Calculated values of mean nearest-neighbour distance and net spin moment per atom for 13 crystals of space group P4/mmm are collected in the table. The calculations used PBEsol in VASP.

```
crystal	mean nearest-neighbour distance (Å)	net moment per atom (μB)
Ca2FeNiO6	1.99	0.4
NaLaMn2O6	2.02	0.6
La3Al2CoO9	2.04	0.1
Ti2MnPbO6	2.07	0.5
Ba2TiVO6	2.12	0.1
MnNi2Si	2.40	1.0
MnFeCo5Ni	2.44	1.3
Co2Ni9Pt	2.44	0.8
MnFeCo5Pd	2.45	1.3
Al4Ni15Ge	2.49	0.1
Mn5CdSe	2.51	0.0
CoNiPd6	2.68	0.5
CrPdPt2	2.72	0.6
```

A mean net spin moment per atom of 1.0 μB belongs to the 3 crystals that contain iron. For the remaining crystals it is 0.4 μB. The net spin moment per atom does not follow the mean nearest-neighbour distance in any clear way across these crystals.